Calculated mean nearest-neighbour distance and density of states at the Fermi level of crystals with the Heusler structure

The table lists the mean nearest-neighbour distance and density of states at the Fermi level of 9 crystals with the Heusler structure, as calculated with r2SCAN in the unnamed plane-wave code. The mean atomic mass in the table is not a result of the calculations but follows from the formula.

| crystal | mean atomic mass (u) | mean nearest-neighbour distance (Å) | DOS at the Fermi level (states/eV per atom) |
|---|---|---|---|
| Ta2InMo | 143 | 2.8571 | 1.47 |
| Ta2HgMo | 165 | 2.8476 | 0.22 |
| Ta2CdMo | 143 | 2.8432 | 0.19 |
| LiTa2Mo | 116 | 2.7627 | 0.76 |
| TiNbMo2 | 83 | 2.7595 | 1.15 |
| TiTaRu2 | 108 | 2.6952 | 0.74 |
| TaAlRu2 | 103 | 2.6615 | 0.01 |
| Ni2AgSn | 86 | 2.6507 | 0.53 |
| Ni2CuSn | 75 | 2.5619 | 0.52 |

Crystals with a higher mean atomic mass tend to have a larger mean nearest-neighbour distance as well. One exception is given by TaAlRu2, whose mean atomic mass (103 u) is higher than that of TiNbMo2 (83 u) while its mean nearest-neighbour distance (2.6615 Å) is smaller than that of TiNbMo2 (2.7595 Å). The mean nearest-neighbour distance ranges from 2.5619 Å for Ni2CuSn to 2.8571 Å for Ta2InMo.